**Calculated mean nearest-neighbour distance and surface energy of films with (001) faces**

The mean nearest-neighbour distance and surface energy of the 11 films with (001) faces in the following table are calculated values, obtained with MACE-MPA-0 as implemented in MACE 0.3.16.

| crystal | crystal structure | film | mean nearest-neighbour distance (Å) | surface energy (J/m²) |
|---|---|---|---|---|
| AgCl(001) | rock salt | 16.3 Å | 2.791 | 0.14 |
| MgPb(001) | Pmma | 16.0 Å | 3.220 | 0.37 |
| Sr2PdO3(001) | Immm | 12.7 Å | 2.206 | 0.65 |
| TiO2(001) | Pbcn | 9.9 Å | 1.838 | 0.77 |
| Al2Cu(001) | P2/m | 19.6 Å | 2.621 | 0.87 |
| ScTaO4(001) | P2/c | 7.6 Å | 1.943 | 1.29 |
| Al3Ru2(001) | I4/mmm | 7.1 Å | 2.533 | 1.45 |
| HfSi2(001) | Cmcm | 3.6 Å | 2.507 | 1.64 |
| Cr2WSi6(001) | C222 | 12.8 Å | 2.471 | 1.75 |
| FeSi(001) | P2_13 | 11.1 Å | 2.291 | 2.09 |
| VW2(001) | Fmmm | 13.0 Å | 2.684 | 3.36 |

At one end of the range stands MgPb(001), whose mean nearest-neighbour distance of 3.220 Å is the largest in the table, and at the other end TiO2(001), with 1.838 Å. Within this set, knowing the surface energy of a crystal says little about its mean nearest-neighbour distance.